For 15 single layers, mean nearest-neighbour distance and minimum direct gap were calculated with rev-vdW-DF2 in VASP and are tabulated below.

| crystal | mean nearest-neighbour distance (Å) | minimum direct gap (eV) |
|---|---|---|
| Tl2ICl | 3.12 | 2.140 |
| La2GeBr2 | 3.07 | 0.467 |
| Bi | 3.03 | 0.530 |
| SnPbBr4 | 3.02 | 2.698 |
| CdSnI3Br | 2.96 | 2.258 |
| LuTlPI | 2.86 | 2.725 |
| YbGePI | 2.76 | 1.220 |
| GeTe | 2.74 | 0.914 |
| CaSnI2F2 | 2.71 | 2.354 |
| Sc2SnSe4 | 2.68 | 0.811 |
| CdSnS2 | 2.56 | 0.883 |
| As5P | 2.44 | 0.436 |
| NiSO | 2.05 | 0.878 |
| CrWO6 | 1.72 | 0.146 |
| AlPN2 | 1.71 | 2.304 |

The minimum direct gap spans from 0.146 eV for CrWO6 to 2.725 eV for LuTlPI. Across these crystals, the minimum direct gap says little about the mean nearest-neighbour distance.